Results for crystals of space group R3: band gaps

The following table holds band gaps of 10 crystals of space group R3, as computed with r2SCAN in Quantum ESPRESSO 7.5. The structures come from an earlier relaxation with PBE, a different method from the one used here. We take the mean atomic mass from the formula, not from the calculations.

```
crystal    mean atomic mass (u)  band gap (eV)
TaNbCu2O6                    50           0.62
NaNb2HO6                     31           3.22
NaLiNb2S6                    41           1.10
LiNbWO6                      42           2.96
LiNb2AgO6                    40           2.87
Co3PtSi4                     61           0.00
LiNbMoO6                     32           2.93
NbVAg2O6                     46           1.92
Mn3CoSi4                     42           0.00
LaYScAlO6                    40           5.16
```

The band gap and the mean atomic mass tend to move in opposite directions: a larger band gap usually comes with a lower mean atomic mass. Compare LiNbWO6 with LiNb2AgO6: the band gap of LiNbWO6 is larger (2.96 eV against 2.87 eV), and still its mean atomic mass is higher, at 42 u against 40 u. Mean band gap: 2.81 eV for the 7 crystals that contain oxygen, 0.37 eV for all others.